The density and density of states near the Fermi level of 16 crystals that contain aluminium were computed with PBEsol. Quantum ESPRESSO 7.5 was used for all runs, and the table shows the results.

```
crystal     structure  density (g/cm³)  DOS within 0.2 eV of the Fermi level (states/eV per atom)
MnAl3      Cu3Au type             4.06                                                       0.54
ZrAlCu2       Heusler             6.94                                                       0.31
ZrHf2Al          Pmm2             9.71                                                       0.89
Nb2AlC            R3m             6.51                                                       0.39
ZnAl2SiO6      P4/mmm             4.22                                                       0.14
Al4CuIr5       P4/mmm            14.22                                                       0.28
MgAlAg2       Heusler             6.69                                                       0.21
Al3Cu           P-3m1             4.08                                                       0.33
AlP           WC type             2.93                                                       0.31
La6ZnAlC2      P4/mmm             5.86                                                       1.05
TaAl             Cmmm            10.58                                                       0.36
Al3Mo2           Fmmm             5.84                                                       0.43
Ti3Al2W3          R32            10.05                                                       1.12
AlNi6Pd        P4/mmm             8.99                                                       1.29
Al3Ni2Ag       P4/mmm             6.47                                                       0.32
Al5Ni2Ru3        P2/m             7.30                                                       0.24
```

Of all crystals in the table, Al4CuIr5 has the highest density and AlP the lowest. The density of states near the Fermi level does not follow the density in any clear way here. With almost equal densities (5.86 g/cm³ and 5.84 g/cm³), La6ZnAlC2 and Al3Mo2 still differ clearly in density of states near the Fermi level: 1.05 states/eV per atom against 0.43 states/eV per atom.